Maximum zone-centre phonon frequency without LO shift, mean nearest-neighbour distance and minimum optical phonon frequency of crystals of two elements

We calculate the maximum zone-centre phonon frequency without LO shift, mean nearest-neighbour distance and minimum optical phonon frequency of 6 crystals of two elements. We use RPBE and run the calculations in VASP 6.6.1. The table below shows the results.

\begin{tabular}{lrrrr}
\hline
crystal & structure & max. phonon at Γ, no LO shift (cm⁻¹) & mean nearest-neighbour distance (Å) & min. optical phonon at Γ (cm⁻¹) \\
\hline
SiC3 & P-4m2 & 1027.01 & 1.71 & 473.17 \\
GaN & wurtzite & 638.34 & 1.98 & 136.35 \\
CoGe & P2\_13 & 277.54 & 2.39 & 129.04 \\
RuSn2 & rutile & 236.06 & 2.64 & 42.64 \\
TiSi & Cmmm & 344.62 & 2.66 & 125.30 \\
Ga2Au & antifluorite & 127.27 & 2.72 & 124.11 \\
\hline
\end{tabular}

The table shows a trend. The minimum optical phonon frequency is usually lower in crystals whose mean nearest-neighbour distance is larger. RuSn2 has a mean nearest-neighbour distance of 2.64 Å and a minimum optical phonon frequency of 42.64 cm⁻¹. TiSi has a larger mean nearest-neighbour distance, 2.66 Å. Its minimum optical phonon frequency, 125.30 cm⁻¹, is nonetheless higher. This pair goes against the trend. SiC3 shows the smallest mean nearest-neighbour distance, 1.71 Å. Ga2Au shows the largest, 2.72 Å.